Bismuth-doped crystals: maximum gap near the Fermi level, change in volume per atom and substitution energy

The table below lists the maximum gap near the Fermi level, change in volume per atom and substitution energy of 12 bismuth-doped crystals, as calculated with r2SCAN+D3(BJ) in the unnamed plane-wave code.

| crystal | crystal structure | defect | max. gap near the Fermi level (eV) | change in volume (%) | substitution energy (eV) |
|---|---|---|---|---|---|
| Sb2TeSe2 | R3m | Bi-doped, cell of 35 atoms | 0.530 | 0.60 | -0.5 |
| Sb2Te2Se | R-3m | Bi-doped, cell of 35 atoms | 0.245 | 0.53 | -0.4 |
| As2S3 | P2_1/c | Bi-doped, cell of 40 atoms | 1.992 | 0.93 | -0.3 |
| Te6Br2O11 | Cmcm | Bi-doped, cell of 38 atoms | 3.322 | 0.93 | 0.3 |
| In2S3 | R-3c | Bi-doped, cell of 40 atoms | 1.029 | 1.48 | 1.2 |
| CdSbS2Br | C2/m | Bi-doped, cell of 30 atoms | 1.628 | 3.33 | 1.8 |
| Mo2Te3Se | P3m1 | Bi-doped, cell of 24 atoms | 0.374 | 1.06 | 1.9 |
| GaS | P6_3/mmc | Bi-doped, cell of 32 atoms | 1.154 | 3.75 | 3.1 |
| GeO2 | P3_121 | Bi-doped, cell of 27 atoms | 2.217 | 5.16 | 3.7 |
| MgSe | rock salt | Bi-doped, cell of 54 atoms | 1.349 | 1.47 | 4.3 |
| Mg3Zn2O5 | R-3m | Bi-doped, cell of 70 atoms | 2.736 | 3.16 | 5.3 |
| LiNbO3 | R3c | Bi-doped, cell of 40 atoms | 2.537 | 1.13 | 7.3 |

Bi-doped LiNbO3 shows the highest substitution energy in the table (7.3 eV), while the lowest belongs to Bi-doped Sb2TeSe2 (-0.5 eV). In general, a higher substitution energy goes together with a larger change in volume per atom. Compare Bi-doped LiNbO3 with Bi-doped CdSbS2Br. The substitution energy is higher for Bi-doped LiNbO3 (7.3 eV, against 1.8 eV), while the change in volume per atom of Bi-doped LiNbO3 is smaller (1.13 %, against 3.33 %). Likewise, Bi-doped Mo2Te3Se has a higher substitution energy than Bi-doped In2S3, 1.9 eV as opposed to 1.2 eV, but its change in volume per atom of 1.06 % is smaller than that of Bi-doped In2S3, which is 1.48 %. Of the crystals in the table, 4 contain tellurium. Their mean substitution energy is 0.3 eV, and that of the others 3.3 eV. The energies listed are for neutral defects, where atoms are exchanged with the pure elements.